Calculated minimum direct gaps of crystals that contain lutetium

This table holds calculated minimum direct gaps for 9 crystals that contain lutetium. The method was AM05, run in VASP 6.6.1. The structures used here come from an earlier relaxation with PBE. Mean atomic mass depends only on the formula. It is not a result of the calculations.

| crystal | structure | mean atomic mass (u) | minimum direct gap (eV) |
|---|---|---|---|
| LuYAl2O6 | P-3m1 | 41 | 3.8 |
| LuYAl2O6 | Imm2 | 41 | 4.5 |
| Lu2Si3N4O3 | P-42_1m | 45 | 3.3 |
| LuYSc2O6 | P4/mmm | 45 | 2.5 |
| LuGaO3 | Imm2 | 59 | 3.0 |
| Lu4NbAlO10 | Cc | 61 | 3.6 |
| LuInO3 | Pnma | 68 | 2.5 |
| LuInO3 | P6_3/mmc | 68 | 2.1 |
| LuInO3 | C2/m | 68 | 2.6 |

Where the minimum direct gap is larger, the mean atomic mass is mostly lower. Lu4NbAlO10 and LuYSc2O6 break the tendency. With 3.6 eV, the minimum direct gap of Lu4NbAlO10 is larger than the 2.5 eV of LuYSc2O6. Its mean atomic mass, 61 u, is higher than the 45 u of LuYSc2O6. 3 crystals in the table contain aluminium. Their mean minimum direct gap is 4.0 eV. The others average 2.7 eV.